**Computed band gaps for crystals that contain oxygen**

Calculations with PBEsol in GPAW have now been completed for 15 crystals that contain oxygen, and the table presents the resulting band gaps. All calculations start from structures that had previously been relaxed with r2SCAN. The column for mean atomic mass requires no calculation, since it is determined by the formula.

```
crystal    structure  band gap (eV)  mean atomic mass (u)
SiO2        P4_12_12           6.03                  20.0
ZrGeO4          P2_1           3.22                  38.0
NbAlSi2O8      I-4m2           3.11                  25.3
SnSiO4        C222_1           3.07                  35.1
TiGeO4          Pnc2           2.27                  30.7
NbAsO4           P-1           2.05                  38.6
KLiTa2O6       Fm-3m           2.00                  50.4
SiGeSn2O8       Imm2           1.74                  38.8
K2Na2I2O      I4/mmm           1.33                  56.3
MgZn2O3         P3m1           1.13                  33.8
ScInCd2O5   P6_3/mmc           0.84                  51.6
WO3        ReO3 type           0.53                  58.0
NbO2          I4_1/a           0.19                  41.6
VWO5            I4mm           0.00                  45.0
HfNbO4          C2/m           0.00                  55.9
```

Crystals with a larger band gap tend to have a lower mean atomic mass, although the relation is not strict. The comparison of K2Na2I2O with NbO2 runs against this tendency. Although the band gap of K2Na2I2O is larger, at 1.33 eV compared with 0.19 eV, its mean atomic mass of 56.3 u is higher than the 41.6 u of NbO2. A similar departure is observed when ZrGeO4 is compared with TiGeO4. The band gap is larger for ZrGeO4 (3.22 eV) than for TiGeO4 (2.27 eV), whereas the mean atomic mass of ZrGeO4 (38.0 u) is higher than that of TiGeO4 (30.7 u). Band gaps calculated with PBEsol are usually smaller than measured ones.